The following 12 crystals of space group Cmmm that contain oxygen were calculated with PBEsol. The program was the unnamed code. The table shows their degree of spin polarisation near the Fermi level and lattice parameter c.

| crystal | degree of spin polarisation (%) | c (Å) |
|---|---|---|
| HfVO4 | 100 | 3.08 |
| TiVO4 | 97 | 2.87 |
| TaVO4 | 89 | 2.99 |
| VSbO4 | 82 | 3.13 |
| NbVO4 | 82 | 2.95 |
| VPO4 | 80 | 2.65 |
| SrCo2O3 | 74 | 3.60 |
| MnCrO4 | 69 | 2.85 |
| BaNi3O4 | 53 | 4.01 |
| TiTaO4 | 39 | 2.98 |
| TaRuO4 | 17 | 3.11 |
| VWO4 | 16 | 2.78 |

In this table, the degree of spin polarisation near the Fermi level and the lattice parameter c show no clear relation. The degree of spin polarisation near the Fermi level reaches its maximum for HfVO4 and its minimum for VWO4. The two values are 100 % and 16 %.